# Films that contain tin compared by electron affinity, band gap and ionisation energy

This table covers 11 films that contain tin and gives electron affinity, band gap and ionisation energy for each. The values come from TPSS calculations run in VASP. Before these calculations, each structure was relaxed with PBEsol.

```
crystal	crystal structure	film	electron affinity (eV)	band gap (eV)	ionisation energy (eV)
GeSnO4(100)	Cmmm	12.9 Å	7.1	0.920	8.0
Ba2SnO4(001)	–	13 Å, Ba at the surface	1.1	2.619	3.7
SiSn(0001)	P6_3/mmc	13.8 Å, H-capped	4.1	0.550	4.6
BaSnS2(010)	–	12 Å, Ba at the surface	1.8	1.907	3.7
BaSn2PbS4(010)	–	12 Å, Pb at the surface	3.0	1.876	4.9
SnPbSeS(11-20)	R3m	8.4 Å	3.4	1.009	4.4
BaSnPbO4(001)	–	13 Å, Pb at the surface	2.7	2.433	5.1
Mg2SiSnN4(100)	I-4	11.8 Å	5.0	0.213	5.2
GeSnTeSe(110)	P4mm	8.9 Å	3.9	0.511	4.4
Ge4SnTe4Se(11-20)	R3m	6.3 Å	4.2	0.440	4.7
SnSiO4(100)	Pmn2_1	8.9 Å	5.7	0.713	6.4
```

Of the crystals, 4 contain oxygen. Their mean ionisation energy is 5.8 eV, against 4.6 eV for the others. Where the ionisation energy is higher, the electron affinity is mostly larger too. Compare BaSnPbO4(001) with SiSn(0001). The ionisation energy is 5.1 eV for BaSnPbO4(001) and 4.6 eV for SiSn(0001). The electron affinity is 2.7 eV and 4.1 eV. So BaSnPbO4(001) has the higher ionisation energy and yet the smaller electron affinity.